For this exercise I calculated the minimum direct gaps of 14 crystals that contain caesium with LDA, running ABINIT 10.8.3, and collected the results in the table below. Before these calculations, I relaxed the crystal structures with a different method, PBE. I did not calculate the mean atomic mass. It comes directly from the chemical formula.

| crystal | minimum direct gap (eV) | mean atomic mass (u) |
|---|---|---|
| Cs2PtI6 (Fm-3m) | 0.54 | 136 |
| Cs2SnPbBr6 (P4/mmm) | 1.00 | 107 |
| Cs2TeI6 (Fm-3m) | 1.59 | 128 |
| CsPbBr2Cl (P4/mmm) | 1.65 | 107 |
| Cs2HfI6 (Fm-3m) | 2.11 | 134 |
| CsInI2 (P-3m1) | 2.40 | 125 |
| CsPbF3 (cubic perovskite) | 2.81 | 79 |
| CsPbF3 (Amm2) | 2.98 | 79 |
| CsPbF3 (I4/mcm) | 2.99 | 79 |
| CsLiI2 (P-3m1) | 3.19 | 98 |
| CsNaI2 (P-3m1) | 3.20 | 102 |
| CsKI2 (P-3m1) | 3.41 | 106 |
| Cs2Li2SiO4 (P-1) | 3.72 | 41 |
| CsClO3 (R3m) | 5.22 | 43 |

Of all entries, CsClO3 has the largest minimum direct gap, at 5.22 eV, and Cs2PtI6 the smallest, at 0.54 eV. On the whole, mean atomic mass falls as minimum direct gap rises in this table, though not in every case. Among the exceptions I count CsKI2 and CsPbF3 (cubic perovskite). Here the crystal with the larger minimum direct gap, CsKI2 (3.41 eV against 2.81 eV), has the higher mean atomic mass (106 u against 79 u). Cs2HfI6 and Cs2SnPbBr6 do not follow the tendency either: Cs2HfI6 has the larger minimum direct gap (2.11 eV against 1.00 eV), yet its mean atomic mass is higher (134 u against 107 u). Along CsLiI2 3.19 eV, CsNaI2 3.20 eV, CsKI2 3.41 eV only one element is replaced, each time by the next one down the same group, and the minimum direct gap goes up every time.

Keep in mind that these calculations say nothing about whether each crystal can actually be made. Some are known only on paper.